Listed below are the calculated lattice parameter a and band gap of 12 crystals of space group P3m1 that contain lead. The calculations were done with PBE+D3 in CP2K.

| crystal | a (Å) | band gap (eV) |
|---|---|---|
| SiPb3 | 4.66 | 0.000 |
| Ge2SnPb | 4.45 | 0.000 |
| Ag2PbAsI | 4.47 | 0.461 |
| Sn2PbC3 | 3.64 | 0.759 |
| Zn5PbS6 | 3.85 | 0.599 |
| Al2GePbI2 | 4.09 | 0.000 |
| HgPbTe2 | 4.62 | 0.292 |
| GePbCS | 3.42 | 0.000 |
| CdPbTe2 | 4.61 | 0.587 |
| SiPbP2 | 3.75 | 0.227 |
| ZnPbTe2 | 4.38 | 0.311 |
| ZnPbAsP | 4.12 | 0.000 |

Consider ZnPbTe2 0.311 eV, CdPbTe2 0.587 eV, HgPbTe2 0.292 eV. Here one element is exchanged for the one below it in the same group, but the band gap does not follow a single direction. In this table, the band gap and the lattice parameter a show no clear relation to each other.